## Crystals of three elements: calculated densities of states at the Fermi level

For 6 crystals of three elements, the densities of states at the Fermi level were computed with r2SCAN+rVV10. The program used was VASP. The table summarises the results. These calculations start from crystal structures that had been relaxed with rev-vdW-DF2. The column of mean atomic masses requires no calculation of this kind, since it is determined by the formula alone.

| crystal | structure | DOS at the Fermi level (states/eV per atom) | mean atomic mass (u) |
|---|---|---|---|
| WBiI | P-6m2 | 0.949 | 173 |
| WSbI | P-6m2 | 0.824 | 144 |
| WPI | P-6m2 | 0.570 | 114 |
| Sn2PI | Pmc2_1 | 0.218 | 99 |
| CdGeSe2 | I4/mcm | 0.414 | 86 |
| CdGeS2 | I4/mcm | 0.356 | 62 |

Among these crystals, the density of states at the Fermi level is highest for WBiI and lowest for Sn2PI, with values of 0.949 states/eV per atom and 0.218 states/eV per atom respectively. In most cases, a crystal whose mean atomic mass is higher also has a density of states at the Fermi level that is higher. The tendency does not hold for every pair. Compare Sn2PI and CdGeSe2: Sn2PI has the higher mean atomic mass (99 u against 86 u), while its density of states at the Fermi level is lower (0.218 states/eV per atom against 0.414 states/eV per atom). If we separate the 3 crystals that contain tungsten from the rest, we find an average density of states at the Fermi level of 0.781 states/eV per atom for this group and 0.329 states/eV per atom for the remaining crystals.